This page collects calculated lattice parameter c and mean nearest-neighbour distance for 6 crystals of space group P-1 that contain chlorine. The calculations used PBE+D3(BJ) in GPAW.

```
crystal    c (Å)  mean nearest-neighbour distance (Å)
SbI3Cl2F6   7.70                                2.098
ZrTiCl8    11.72                                2.325
Re3S4Cl     8.57                                2.378
ZrHfCl8    11.95                                2.388
SbI3Cl8     7.68                                2.450
In4P3Cl3    8.71                                2.541
```

The lattice parameter c ranges from 7.68 Å for SbI3Cl8 to 11.95 Å for ZrHfCl8. We see no clear pattern between mean nearest-neighbour distance and lattice parameter c in this set. Compare Re3S4Cl and ZrHfCl8. The mean nearest-neighbour distance is almost equal (2.378 Å and 2.388 Å). The lattice parameter c is clearly different (8.57 Å and 11.95 Å).